# Calculated effective hole mass and effective electron mass of crystals of three elements

Using PBE in GPAW, I worked out the effective hole mass and effective electron mass for 10 crystals of three elements, and these calculated values make up the table below. All structures had first been relaxed with r2SCAN, and these relaxed structures were then used for the calculations. Unlike the other columns, the mean atomic mass comes straight from the formula rather than from the calculations.

```
crystal    structure  hole mass (mₑ)  mean atomic mass (u)  electron mass (mₑ)
GaAl3As4          Cm           0.236                  56.3                 0.1
Mg3Zn5Te8       Pmm2           0.264                  88.8                 0.1
Cd6SeS5         P3m1           0.376                  76.1                 0.1
Cd4H5F3        P-43m           0.447                  42.6                 0.3
TiSi2C3         P3m1           0.507                  23.3                 1.0
Mg6Se5S           Cm           0.520                  47.7                 0.2
SnSeS             Cc           0.943                  76.6                 0.3
NaBrO3           R3m           1.021                  30.2                 0.6
Si3GeO8           P3           1.805                  23.7                 1.4
Cs3AuS      P6_3/mmc           3.393                 125.6                 0.6
```

Cs3AuS comes out with the largest effective hole mass in the table, 3.393 mₑ, whilst GaAl3As4 has the smallest effective hole mass, 0.236 mₑ. In most cases a larger effective hole mass goes with a larger effective electron mass. One exception concerns SnSeS and TiSi2C3. The effective hole mass is larger for SnSeS (0.943 mₑ) than for TiSi2C3 (0.507 mₑ), while the effective electron mass of SnSeS, at 0.3 mₑ, is smaller than that of TiSi2C3, at 1.0 mₑ.